Crystals that contain hafnium: minimum direct gaps

Below are 11 crystals that contain hafnium. We calculated their minimum direct gaps with G0W0@PBEsol, using VASP 6.6.1. We did not relax the structures with the same method. The relaxation was done before, with PBEsol. The mean atomic mass is not a calculated result. It follows from the formula.

```json
[
  {"crystal": "HfO2 (Pca2_1)", "mean atomic mass (u)": 70, "minimum direct gap (eV)": 6.4},
  {"crystal": "Zr3HfO8 (P2)", "mean atomic mass (u)": 48, "minimum direct gap (eV)": 6.1},
  {"crystal": "HfTi3O8 (P2)", "mean atomic mass (u)": 38, "minimum direct gap (eV)": 4.5},
  {"crystal": "ZrHfTi2O8 (Pmm2)", "mean atomic mass (u)": 41, "minimum direct gap (eV)": 4.0},
  {"crystal": "HfSnO4 (Cmmm)", "mean atomic mass (u)": 60, "minimum direct gap (eV)": 4.0},
  {"crystal": "HfPtSi (half-Heusler)", "mean atomic mass (u)": 134, "minimum direct gap (eV)": 2.6},
  {"crystal": "HfPdSi (half-Heusler)", "mean atomic mass (u)": 104, "minimum direct gap (eV)": 2.0},
  {"crystal": "HfNiGe (half-Heusler)", "mean atomic mass (u)": 103, "minimum direct gap (eV)": 1.9},
  {"crystal": "HfNiSi (half-Heusler)", "mean atomic mass (u)": 88, "minimum direct gap (eV)": 1.8},
  {"crystal": "HfPtGe (half-Heusler)", "mean atomic mass (u)": 149, "minimum direct gap (eV)": 1.7},
  {"crystal": "ZrHfSe4 (P-4m2)", "mean atomic mass (u)": 98, "minimum direct gap (eV)": 0.8}
]
```

Compare the minimum direct gap and mean atomic mass columns. Mostly, where the minimum direct gap is larger, the mean atomic mass is lower. The trend is not strict. For HfO2 the minimum direct gap is 6.4 eV, for ZrHfTi2O8 it is 4.0 eV. So HfO2 has the larger minimum direct gap. But the mean atomic mass of HfO2 (70 u) is higher than that of ZrHfTi2O8 (41 u). HfO2 has the largest minimum direct gap in the table, with 6.4 eV. ZrHfSe4 has the smallest minimum direct gap, with 0.8 eV.